Listed below are 7 films with (110) faces with their net spin moment per atom and density of states near the Fermi level, all calculated in the unnamed code with HSE06. All structures come from an earlier relaxation with r2SCAN.

```
crystal        crystal structure   film  net moment per atom (μB)  DOS within 0.2 eV of the Fermi level (states/eV per atom)
Ta5CoMo4(110)             P4/mmm  6.8 Å                      0.16                                                       0.66
Al5CoRu4(110)             P4/mmm  4.2 Å                      0.33                                                       0.39
VO2(110)                  rutile  9.6 Å                      0.33                                                       0.06
TiAlAg2(110)              P4/mmm  8.4 Å                      0.39                                                       0.39
TaAlCo2(110)             Heusler  8.3 Å                      0.50                                                       0.22
Al5Fe3(110)               P4/mmm  4.1 Å                      0.86                                                       0.26
MnRhSb(110)         half-Heusler  4.2 Å                      1.44                                                       0.40
```

No clear link between the net spin moment per atom and the density of states near the Fermi level appears in these data.